# Table: mean nearest-neighbour distance, formation energy and density of crystals that contain tungsten

Calculations with rev-vdW-DF2 in VASP 6.6.1 gave the mean nearest-neighbour distance, formation energy and density listed here. The table holds 8 crystals that contain tungsten. Mean atomic mass comes from the formula alone. No calculation is needed.

\begin{tabular}{lrrrrr}
\hline
crystal & structure & mean nearest-neighbour distance (Å) & formation energy (eV/atom) & mean atomic mass (u) & density (g/cm³) \\
\hline
ReW2MoTe8 & Pmm2 & 2.7178 & -0.04 & 139 & 9.098 \\
VW3Te4Se4 & P3m1 & 2.6155 & -0.33 & 119 & 8.651 \\
TaNbW2Se8 & Pmm2 & 2.5722 & -0.69 & 106 & 8.274 \\
Nb2W2Te3Se5 & P3m1 & 2.6263 & -0.51 & 111 & 8.017 \\
WMoSe4 & Pm & 2.5417 & -0.62 & 99 & 8.012 \\
Nb2WMoTe8 & Pmm2 & 2.7470 & -0.29 & 124 & 7.975 \\
NbWSe4 & P-3m1 & 2.5760 & -0.70 & 99 & 7.703 \\
Re2WS6 & P-6m2 & 2.4093 & -0.57 & 83 & 7.676 \\
\hline
\end{tabular}

Nb2WMoTe8 has the largest mean nearest-neighbour distance, at 2.7470 Å. Re2WS6 has the smallest, at 2.4093 Å. There is a tendency here. A higher mean atomic mass mostly means a larger mean nearest-neighbour distance. The tendency does not hold for ReW2MoTe8 and Nb2WMoTe8. The mean atomic mass is 139 u for ReW2MoTe8 and 124 u for Nb2WMoTe8. The mean nearest-neighbour distance is 2.7178 Å for ReW2MoTe8 and 2.7470 Å for Nb2WMoTe8, so smaller for ReW2MoTe8.

These results say nothing about whether each crystal can be made. Some of them exist only on paper.